Sheets that contain antimony: calculated density of states near the Fermi level and mean nearest-neighbour distance

The table below lists the density of states near the Fermi level and mean nearest-neighbour distance of 10 sheets that contain antimony. All values were calculated with PBE+D3(BJ) in VASP 6.6.1.

| crystal | form | DOS within 0.2 eV of the Fermi level (states/eV per atom) | mean nearest-neighbour distance (Å) |
|---|---|---|---|
| AlIn3Bi2Sb2 | single layer | 0.37 | 2.887 |
| VSbSe4 | 2 layers | 0.47 | 2.515 |
| Ga2SbAs | 3 layers | 0.27 | 2.659 |
| Al2SbAs | 3 layers | 0.09 | 2.610 |
| ScSbTe2Se | 3 layers | 0.22 | 2.873 |
| TiSbTe2Se2 | 2 layers | 0.35 | 2.662 |
| AlSb | single layer | 0.48 | 2.785 |
| TaSbSe4 | 3 layers | 0.31 | 2.616 |
| HfSbCl | single layer | 0.54 | 2.742 |
| GaSbTeSe2 | 2 layers | 0.16 | 2.763 |

The density of states near the Fermi level ranged from 0.09 states/eV per atom for Al2SbAs to 0.54 states/eV per atom for HfSbCl. The mean nearest-neighbour distance did not follow the density of states near the Fermi level in any recognizable way among these crystals.